8 crystals that contain gallium listed. Their mean nearest-neighbour distance, band gap and elastic constant C44 were calculated with r2SCAN+D3(BJ), run in the unnamed code.

\begin{tabular}{lrrr}
\hline
crystal & mean nearest-neighbour distance (Å) & band gap (eV) & C44 (GPa) \\
\hline
GaGeTe3 (P-31m) & 2.594 & 0.305 & 6 \\
Ga4TeSeS2 (P3m1) & 2.428 & 0.852 & 10 \\
Ca6GaN5 (P6\_3/mcm) & 2.219 & 1.062 & 18 \\
GaSe (R3m) & 2.443 & 1.464 & 9 \\
Ga4Se3S (P3m1) & 2.419 & 1.587 & 9 \\
Ga2SeS (P-6m2) & 2.391 & 1.641 & 9 \\
Al3Ga2InP6 (P31m) & 2.369 & 1.860 & 40 \\
Al3Ga2InN6 (P31m) & 1.916 & 2.676 & 95 \\
\hline
\end{tabular}

Al3Ga2InN6 has the highest elastic constant C44 in the table, 95 GPa. GaGeTe3 has the lowest, 6 GPa. Most crystals here follow one pattern. The higher the elastic constant C44, the smaller the mean nearest-neighbour distance. A few break it. One case that does not fit: Ga4TeSeS2 against Ga2SeS. The elastic constant C44 of Ga4TeSeS2 is higher (10 GPa against 9 GPa). Its mean nearest-neighbour distance is larger (2.428 Å against 2.391 Å).